# Bulk modulus, longitudinal speed of sound and band gap for a set of crystals of three elements

This entry collects calculated values of the bulk modulus, longitudinal speed of sound and band gap for 15 crystals of three elements. All calculations were carried out in the unnamed code at the LDA level.

| crystal | structure | bulk modulus (GPa) | longitudinal speed of sound (km/s) | band gap (eV) |
|---|---|---|---|---|
| Ba2I2O | Ibam | 31.03 | 2.88 | 2.617 |
| Si3SnC4 | P-43m | 205.16 | 9.43 | 1.752 |
| BiPS4 | I-4 | 37.21 | 3.30 | 0.804 |
| Y2Te2S | P-6m2 | 54.90 | 3.99 | 0.530 |
| Ag2BrCl | R-3m | 66.03 | 3.45 | 0.436 |
| Y2Te2Se | P-6m2 | 51.65 | 3.73 | 0.421 |
| Nb2MoN3 | Cmcm | 370.04 | 8.48 | 0.000 |
| In4SbN3 | P-43m | 101.74 | 4.46 | 0.000 |
| Mn2FeNi | P4/mmm | 322.98 | 7.74 | 0.000 |
| PtGeAs | half-Heusler | 143.78 | 4.13 | 0.000 |
| HfWN2 | P-6m2 | 338.81 | 6.40 | 0.000 |
| In4Sb3P | P-43m | 51.00 | 3.77 | 0.000 |
| ZnHg2Te3 | Imm2 | 49.62 | 3.12 | 0.000 |
| In4Bi3Sb | P-43m | 40.86 | 2.97 | 0.000 |
| CuGeAs | half-Heusler | 104.09 | 4.48 | 0.000 |

Crystals with a higher longitudinal speed of sound tend, on the whole, to have a higher bulk modulus as well. The tendency does not hold for Si3SnC4 and HfWN2. With a longitudinal speed of sound of 9.43 km/s, Si3SnC4 exceeds HfWN2 (6.40 km/s) in this respect, but its bulk modulus of 205.16 GPa is lower than that of HfWN2, which is 338.81 GPa. A further exception is In4Sb3P, whose longitudinal speed of sound is higher than that of Ag2BrCl (3.77 km/s against 3.45 km/s), yet whose bulk modulus, at 51.00 GPa, is lower than the 66.03 GPa found for Ag2BrCl. Of the crystals listed, 3 contain nitrogen. Their longitudinal speed of sound averages 6.45 km/s, while the remaining crystals average 4.42 km/s.